## On the shear modulus, minimum optical phonon frequency and volume per atom of crystals that contain vanadium

For 13 crystals that contain vanadium, the shear modulus, minimum optical phonon frequency and volume per atom were computed with UPET 0.3.1 using PET-OMAD-S. The values are collected in the table below.

| crystal | structure | shear modulus (GPa) | min. optical phonon at Γ (cm⁻¹) | volume per atom (Å³) |
|---|---|---|---|---|
| V3B2C | Amm2 | 134.6 | 172 | 9.52 |
| V2Pd | P4/nmm | 50.8 | 91 | 13.52 |
| Ta2NbV2C5 | Imm2 | 150.0 | 88 | 10.15 |
| NbV2Si6 | C222 | 128.4 | 158 | 13.14 |
| Ti2VCN2 | I4/mmm | 177.0 | 220 | 9.16 |
| VWSi3Ge | Amm2 | 145.7 | 156 | 13.37 |
| V6SiAs | Pm-3 | 95.6 | 169 | 12.65 |
| ZrTi2VN2 | Amm2 | 128.9 | 136 | 12.47 |
| Ti3V2N5 | R-3m | 150.3 | 133 | 8.94 |
| TiVC2 | P4/mmm | 171.1 | 279 | 9.27 |
| TiVWSi6 | P2 | 128.4 | 143 | 13.16 |
| TaVSi4 | Amm2 | 70.0 | 125 | 13.65 |
| Ta2V2CN3 | P-6m2 | 160.5 | 111 | 9.73 |

Crystals with a higher shear modulus tend to have a smaller volume per atom. A comparison of VWSi3Ge with V6SiAs runs the other way. With 145.7 GPa against 95.6 GPa, the shear modulus of VWSi3Ge is higher, while its volume per atom, 13.37 Å³ against 12.65 Å³, is larger.

The highest shear modulus in the table, 177.0 GPa, belongs to Ti2VCN2, whereas V2Pd has the lowest, 50.8 GPa. A mean shear modulus of 158.6 GPa holds for the 5 crystals that contain carbon, and one of 112.3 GPa for all other entries.